Table of mean nearest-neighbour distance and surface energy for films with (010) faces

All entries in the table come from EAM calculations in LAMMPS and give the mean nearest-neighbour distance and surface energy of 19 films with (010) faces.

| crystal | crystal structure | film | mean nearest-neighbour distance (Å) | surface energy (J/m²) |
|---|---|---|---|---|
| Al3Ni(010) | Pnma | 11.0 Å | 2.438 | 1.438 |
| Fe3Co(010) | Cmmm | 7.9 Å | 2.448 | 1.602 |
| CoCu5Pt(010) | Cm | 3.9 Å | 2.492 | 2.173 |
| NiCu2(010) | Immm | 14.1 Å | 2.505 | 2.455 |
| NiCu5(010) | C2/m | 3.8 Å | 2.517 | 2.390 |
| Ni2AgAu(010) | C2/m | 6.9 Å | 2.563 | 1.327 |
| Al3Cu(010) | R-3m | 4.2 Å | 2.581 | 1.231 |
| W2Mo3(010) | Fmmm | 4.4 Å | 2.693 | 2.314 |
| W5Mo(010) | Cmmm | 4.5 Å | 2.700 | 2.493 |
| AlMo3(010) | Immm | 4.4 Å | 2.721 | 1.623 |
| WMo2(010) | Cmmm | 19.8 Å | 2.723 | 2.459 |
| TiMo4(010) | Fmmm | 6.8 Å | 2.727 | 1.999 |
| AgW2(010) | Fmmm | 6.6 Å | 2.732 | 1.856 |
| TiW7(010) | Cmmm | 6.7 Å | 2.732 | 2.396 |
| AgW3(010) | Cmmm | 6.6 Å | 2.734 | 2.035 |
| Ta2WMo2(010) | Fmmm | 9.1 Å | 2.741 | 2.185 |
| TaMo(010) | Cmmm | 6.9 Å | 2.744 | 2.154 |
| Ta2WMo(010) | Immm | 6.9 Å | 2.751 | 2.202 |
| AgAu(010) | Pmmn | 8.1 Å | 2.786 | 1.032 |

No clear trend connects mean nearest-neighbour distance with surface energy in this set.